Table of maximum atomic spin moment and density of states near the Fermi level for point defects in crystals that contain nickel

Below are 10 point defects in crystals that contain nickel. For each, the maximum atomic spin moment and density of states near the Fermi level were calculated. The calculations used r2SCAN in the unnamed plane-wave code. The crystal structures were relaxed beforehand with PBE.

```json
[
  {"crystal": "YNi5", "crystal structure": "P6/mmm", "defect": "Y-on-Ni antisite (6-fold site), cell of 36 atoms", "max. spin moment of an atom (μB)": 0.46, "DOS within 0.4 eV of the Fermi level (states/eV per atom)": 0.850},
  {"crystal": "NiPt3", "crystal structure": "Cu3Au type", "defect": "Pt-on-Ni antisite, cell of 32 atoms", "max. spin moment of an atom (μB)": 1.12, "DOS within 0.4 eV of the Fermi level (states/eV per atom)": 1.222},
  {"crystal": "Al3CoNiPt", "crystal structure": "C2/m", "defect": "Au-doped, cell of 24 atoms", "max. spin moment of an atom (μB)": 1.33, "DOS within 0.4 eV of the Fermi level (states/eV per atom)": 0.329},
  {"crystal": "Ni2SiGe", "crystal structure": "Pmc2_1", "defect": "12.5% Co", "max. spin moment of an atom (μB)": 1.95, "DOS within 0.4 eV of the Fermi level (states/eV per atom)": 0.301},
  {"crystal": "CoNiPdPt", "crystal structure": "Pmmm", "defect": "12.5% Al", "max. spin moment of an atom (μB)": 2.30, "DOS within 0.4 eV of the Fermi level (states/eV per atom)": 0.807},
  {"crystal": "Fe4Co3Ni", "crystal structure": "Im-3m", "defect": "Fe-on-Ni antisite, cell of 32 atoms", "max. spin moment of an atom (μB)": 3.10, "DOS within 0.4 eV of the Fermi level (states/eV per atom)": 0.540},
  {"crystal": "FeNi3", "crystal structure": "I4/mmm", "defect": "Pt-doped, cell of 32 atoms", "max. spin moment of an atom (μB)": 3.20, "DOS within 0.4 eV of the Fermi level (states/eV per atom)": 0.823},
  {"crystal": "FeNi6Os", "crystal structure": "C2/m", "defect": "Ni vacancy (next to 2 Fe, 8 Ni and 2 Os), cell of 31 atoms", "max. spin moment of an atom (μB)": 3.27, "DOS within 0.4 eV of the Fermi level (states/eV per atom)": 0.966},
  {"crystal": "FeNiPt", "crystal structure": "Cm", "defect": "Pt-on-Fe antisite (next to 3 Fe, 6 Ni and 3 Pt), cell of 36 atoms", "max. spin moment of an atom (μB)": 3.29, "DOS within 0.4 eV of the Fermi level (states/eV per atom)": 0.750},
  {"crystal": "MnCoNi6", "crystal structure": "P4/mmm", "defect": "Ni-on-Mn antisite, cell of 32 atoms", "max. spin moment of an atom (μB)": 3.63, "DOS within 0.4 eV of the Fermi level (states/eV per atom)": 0.867}
]
```

The Ni-on-Mn antisite in MnCoNi6 has the largest maximum atomic spin moment in the table, at 3.63 μB. The Y-on-Ni antisite in YNi5 has the smallest, at 0.46 μB. Sorting by the density of states near the Fermi level does not sort the maximum atomic spin moment in any clear way.